For 10 point defects in crystals that contain arsenic, I give the distance to the site's neighbours and change in volume per atom below. These are calculated values, obtained with PBEsol as implemented in GPAW 26.7.0.

```
crystal      crystal structure                      defect  mean distance to neighbours (Å)  change in volume (%)
BAs                zinc blende   S-doped, cell of 32 atoms                             2.00                  −1.1
B5Sb2AsP2                  R3m  Sn-doped, cell of 30 atoms                             2.21                  −0.2
Al5InAs6                    Cm  Si-doped, cell of 24 atoms                             2.43                  −0.1
Sr2AgPtAs2               P-6m2  Au-doped, cell of 24 atoms                             2.51                   0.0
AlGa3SbAs3                  Pm  Ge-doped, cell of 32 atoms                             2.54                   0.8
AlGa5As6                    Pm  Hg-doped, cell of 24 atoms                             2.58                   1.5
In2AsP                    P3m1  Ge-doped, cell of 36 atoms                             2.59                   0.6
AlGa2In3As6               P3m1  Sn-doped, cell of 36 atoms                             2.66                   1.3
Na2Mn2SbAs                P4mm                      25% Cu                             2.75                   8.0
InAs               zinc blende  Sr-doped, cell of 32 atoms                             2.93                   2.5
```

I see a tendency for a larger change in volume per atom to go with a larger distance to the site's neighbours. It is not without exceptions. Ge-doped AlGa3SbAs3 and Ge-doped In2AsP do not fit the tendency. With 0.8 % against 0.6 %, Ge-doped AlGa3SbAs3 has the larger change in volume per atom, while its distance to the site's neighbours of 2.54 Å is smaller than the 2.59 Å of Ge-doped In2AsP. The crystals that contain antimony, 3 in number, average 2.9 % in change in volume per atom, while the rest average 0.7 %. I find the largest change in volume per atom for Na2Mn2SbAs with 25% Cu (8.0 %) and the smallest for S-doped BAs (−1.1 %).